**The maximum atomic spin moment and gap between filled and empty levels of point defects in crystals that contain rubidium**

Calculations with PBEsol in SIESTA gave the maximum atomic spin moment and gap between filled and empty levels of 7 point defects in crystals that contain rubidium. The table below shows the results. The calculations used structures relaxed beforehand with r2SCAN.

| crystal | crystal structure | defect | max. spin moment of an atom (μB) | gap between filled and empty levels (eV) |
|---|---|---|---|---|
| Rb3Cr2Cl9 | P6_3/mmc | Ta-doped, cell of 28 atoms | 3.20 | 0.000 |
| Rb4MoS4 | P-43m | S vacancy, cell of 35 atoms | 1.61 | 0.323 |
| CsRbNi2Cl6 | P-6m2 | Cl vacancy (site 2 of 2), cell of 29 atoms | 1.43 | 0.227 |
| Rb3As5O9 | P31m | Si-doped, cell of 34 atoms | 0.62 | 1.573 |
| Rb4Ni3Pd3S8 | C2 | Ga-doped, cell of 36 atoms | 0.59 | 0.043 |
| RbCdF3 | cubic perovskite | Ag-doped, cell of 35 atoms | 0.50 | 0.000 |
| RbAsF6 | R-3 | F vacancy, cell of 23 atoms | 0.40 | 0.768 |

Of the crystals in the table, Ta-doped Rb3Cr2Cl9 has the largest maximum atomic spin moment, at 3.20 μB. The F vacancy in RbAsF6 has the smallest, at 0.40 μB. The maximum atomic spin moment does not follow the gap between filled and empty levels in any clear way here.